### Values of distance to the site's neighbours and change in volume per atom for mercury-doped crystals

Here we look at 10 mercury-doped crystals. For each one the table gives distance to the site's neighbours and change in volume per atom, calculated with PBE using GPAW 26.7.0.

| crystal | crystal structure | defect | mean distance to neighbours (Å) | change in volume (%) |
|---|---|---|---|---|
| CsCdF3 | cubic perovskite | Hg-doped, cell of 40 atoms | 2.33 | 1.1 |
| Sr3CdF8 | Pm-3m | Hg-doped, cell of 48 atoms | 2.49 | 0.6 |
| GaInP2 | P3m1 | Hg-doped, cell of 36 atoms | 2.57 | 1.0 |
| GaAs | zinc blende | Hg-doped, cell of 32 atoms | 2.62 | 1.2 |
| AlAs | zinc blende | Hg-doped, cell of 54 atoms | 2.63 | 0.8 |
| AlInSbAs | Pmm2 | Hg-doped, cell of 32 atoms | 2.75 | −0.2 |
| Al3Sb2As | P3m1 | Hg-doped, cell of 24 atoms | 2.76 | 1.1 |
| In2SbAs | P-4m2 | Hg-doped, cell of 32 atoms | 2.76 | −0.2 |
| ZnTe | zinc blende | Hg-doped, cell of 32 atoms | 2.84 | 1.4 |
| PbTe | rock salt | Hg-doped, cell of 32 atoms | 3.20 | −1.0 |

The largest distance to the site's neighbours in this set belongs to Hg-doped PbTe, and the smallest distance to the site's neighbours belongs to Hg-doped CsCdF3. Their values are 3.20 Å and 2.33 Å. Knowing the change in volume per atom of a crystal here tells us little about its distance to the site's neighbours. The two are not clearly related.